Crystals of three elements: density and volume per atom

Unnamed-code calculations at the r2SCAN+D3(BJ) level provide the density and volume per atom listed here for 8 crystals of three elements.

| crystal | density (g/cm³) | volume per atom (Å³) |
|---|---|---|
| H5C9Cl (P-1) | 1.602 | 10.268 |
| NaNbCl6 (P2_1/c) | 2.697 | 25.291 |
| NbSbS4 (I-4) | 3.381 | 28.067 |
| Cu2PS4 (I-42m) | 3.621 | 18.758 |
| CdPSe3 (R-3) | 5.104 | 24.746 |
| Pd4SeS7 (P3m1) | 5.705 | 17.683 |
| BiTeCl (P6_3mc) | 6.215 | 33.135 |
| WTeSe (P6_3mc) | 9.471 | 22.817 |

Density shows no clear dependence on volume per atom here. In these units, density in g/cm³ is 1.6605 times the mean atomic mass in u divided by the volume per atom in Å³. The highest density in the table belongs to WTeSe (9.471 g/cm³), the lowest to H5C9Cl (1.602 g/cm³).